For 7 crystals that contain arsenic we calculated the bulk modulus, minimum optical phonon frequency and band gap with rVV10, using the unnamed plane-wave code. The results are collected in the table below.

| crystal | structure | bulk modulus (GPa) | min. optical phonon at Γ (cm⁻¹) | band gap (eV) |
|---|---|---|---|---|
| BiSbAs2O8 | Pm | 47 | 37 | 3.06 |
| B6AsN5 | R32 | 111 | -200 | 1.53 |
| AsTeI | P3m1 | 29 | 64 | 0.88 |
| Ge3As2P | C2/m | 37 | 58 | 0.17 |
| Sb2As2S3 | R-3m | 41 | -84 | 0.00 |
| MoAsBr | P-6m2 | 49 | 22 | 0.00 |
| As3PTe6 | Pm | 31 | 44 | 0.00 |

The highest minimum optical phonon frequency in the table belongs to AsTeI, and the lowest minimum optical phonon frequency belongs to B6AsN5. The table shows an inverse tendency between minimum optical phonon frequency and bulk modulus. A higher minimum optical phonon frequency mostly comes with a lower bulk modulus. BiSbAs2O8 and Sb2As2S3 go against this tendency. The minimum optical phonon frequency of BiSbAs2O8 (37 cm⁻¹) is higher than that of Sb2As2S3 (-84 cm⁻¹), yet its bulk modulus (47 GPa) is higher than the bulk modulus of Sb2As2S3 (41 GPa). Negative entries in the frequency table are the usual shorthand for imaginary phonon frequencies. Any structure that shows one is not stable in this form.